### Crystals that contain yttrium and their effective electron mass and effective hole mass

For 10 crystals that contain yttrium we compute the effective electron mass and effective hole mass with LAK, using VASP, and collect the results in the table below. The geometries rest on r2SCAN, with which we relax each crystal before the calculations reported here. The formula of each crystal fixes its mean atomic mass, so this column is not a computed result.

```
crystal,structure,electron mass (mₑ),hole mass (mₑ),mean atomic mass (u)
Y2TaNbO8,P2,3.462,1.85,48.30
LaLuY2O6,Pm,1.208,1.22,58.77
YScAl2O6,P2_1/c,0.616,1.29,28.38
YNbNi2Sn2,R3m,0.562,0.79,89.44
LaYAl2O6,P2_1/c,0.534,1.61,37.78
YTaNi2Sn2,R3m,0.474,0.67,104.11
YSc2Ga2N5,R3m,0.474,0.73,38.83
LuYAl2O6,P2_1/c,0.429,1.29,41.38
Y3AlInN5,Imm2,0.379,0.55,47.86
YSc4InN6,Cm,0.328,0.43,38.97
```

Crystals with a larger effective electron mass mostly have a larger effective hole mass as well. Compare LaLuY2O6 with LaYAl2O6. The effective electron mass of LaLuY2O6 is larger (1.208 mₑ against 0.534 mₑ), while its effective hole mass is smaller (1.22 mₑ against 1.61 mₑ). Y2TaNbO8 shows the largest effective electron mass in the table (3.462 mₑ), while YSc4InN6 shows the smallest (0.328 mₑ).